Crystals that contain gallium: calculated shear modulus, maximum zone-centre phonon frequency without LO shift, density of states near the Fermi level and elastic constant C11

For 10 crystals that contain gallium, we calculated the shear modulus, maximum zone-centre phonon frequency without LO shift, density of states near the Fermi level and elastic constant C11 with PBEsol, using VASP 6.6.1, and the results are collected in the table below.

\begin{tabular}{lrrrrr}
\hline
crystal & structure & shear modulus (GPa) & max. phonon at Γ, no LO shift (cm⁻¹) & DOS within 0.2 eV of the Fermi level (states/eV per atom) & C11 (GPa) \\
\hline
GaAuO2 & P6\_3/mmc & 59 & 694.06 & 0.09 & 254.9 \\
Ga2FeAu & P4/mmm & 17 & 237.80 & 0.49 & 243.8 \\
NbGaNi2 & Heusler & 44 & 200.47 & 0.60 & 224.4 \\
AlGaNiPd & P4mm & 53 & 322.15 & 0.37 & 206.8 \\
YTiGa & P4/nmm & 37 & 252.14 & 1.24 & 116.6 \\
LuGaIn2 & P4/mmm & 32 & 155.18 & 0.40 & 110.6 \\
LiGaAg2 & Heusler & 31 & 351.49 & 0.27 & 99.3 \\
LiGaAu & half-Heusler & 5 & 334.57 & 0.43 & 71.2 \\
BaMgGa & P4/nmm & 16 & 226.51 & 0.77 & 56.1 \\
Ga2Hg & antifluorite & 3 & 127.15 & 0.35 & 53.5 \\
\hline
\end{tabular}

There is a broad tendency for the elastic constant C11 to be higher in crystals whose shear modulus is higher. An exception is YTiGa: its shear modulus is higher than that of Ga2FeAu (37 GPa against 17 GPa), yet its elastic constant C11 is lower (116.6 GPa against 243.8 GPa). The highest elastic constant C11 in the table belongs to GaAuO2 (254.9 GPa), and the lowest belongs to Ga2Hg (53.5 GPa).